Data set on point defects in crystals that contain magnesium: distance to the site's neighbours, change in volume per atom and maximum gap near the Fermi level

For 6 point defects in crystals that contain magnesium, the distance to the site's neighbours, change in volume per atom and maximum gap near the Fermi level were computed with LDA using VASP, and the results are collected in the following table.

| crystal | crystal structure | defect | mean distance to neighbours (Å) | change in volume (%) | max. gap near the Fermi level (eV) |
|---|---|---|---|---|---|
| MgZn4S5 | R3m | 20% I | 2.83 | 11.2 | 1.30 |
| Mg3P2 | Ia-3 | As-doped, cell of 40 atoms | 2.61 | 0.5 | 1.46 |
| MgZnSe2 | R3m | Br-doped, cell of 28 atoms | 2.72 | 2.3 | 1.47 |
| Mg2SiSnN4 | I-4 | S-doped, cell of 32 atoms | 2.18 | 4.3 | 1.83 |
| Mg2ZnO3 | P2/m | 25% In | 2.21 | 5.4 | 2.19 |
| Mg2TiGeO6 | R3 | Ta-doped, cell of 40 atoms | 1.99 | 1.7 | 3.57 |

Of the crystals listed, MgZn4S5 with 20% I has the largest distance to the site's neighbours, 2.83 Å, and Ta-doped Mg2TiGeO6 has the smallest distance to the site's neighbours, 1.99 Å. When the crystals are compared in pairs, the one with the larger maximum gap near the Fermi level usually has the smaller distance to the site's neighbours. Compare Br-doped MgZnSe2 and As-doped Mg3P2: the maximum gap near the Fermi level is larger for Br-doped MgZnSe2 (1.47 eV against 1.46 eV), whereas the distance to the site's neighbours of Br-doped MgZnSe2 is larger (2.72 Å against 2.61 Å). This does not follow the tendency.